Table of volume per atom and net spin moment per atom for crystals of four elements

The table below lists the volume per atom and net spin moment per atom of 12 crystals of four elements, calculated with PBE in VASP 6.6.1.

```
crystal       structure  volume per atom (Å³)  net moment per atom (μB)
Cd2FeAgTe4           Cm                  32.9                     0.508
KBaFe4As4          Cmmm                  20.4                     0.000
La6Fe6As12P5       Fmm2                  20.3                     0.000
Mg3MnAl9Si5       P-62m                  16.8                     0.000
GdNiRuSi2         I-4m2                  16.0                     1.422
LaCoNi2B           Imma                  14.4                     0.000
Nb2VMn8Al          P3m1                  12.6                     0.078
TiTaNb2Co8         P3m1                  12.6                     0.324
LuScNi12P7          P-6                  12.1                     0.000
Fe2CoNi4Pd         C2/m                  11.8                     1.290
MgFeS2O8           Amm2                  11.7                     0.333
ScCrBC             Pmmn                  10.9                     0.000
```

The volume per atom ranges from 10.9 Å³ for ScCrBC to 32.9 Å³ for Cd2FeAgTe4. The volume per atom and the net spin moment per atom do not appear to be related in any systematic way for these crystals. Although the volume per atom of Fe2CoNi4Pd (11.8 Å³) is close to that of MgFeS2O8 (11.7 Å³), the two differ clearly in net spin moment per atom, with 1.290 μB against 0.333 μB.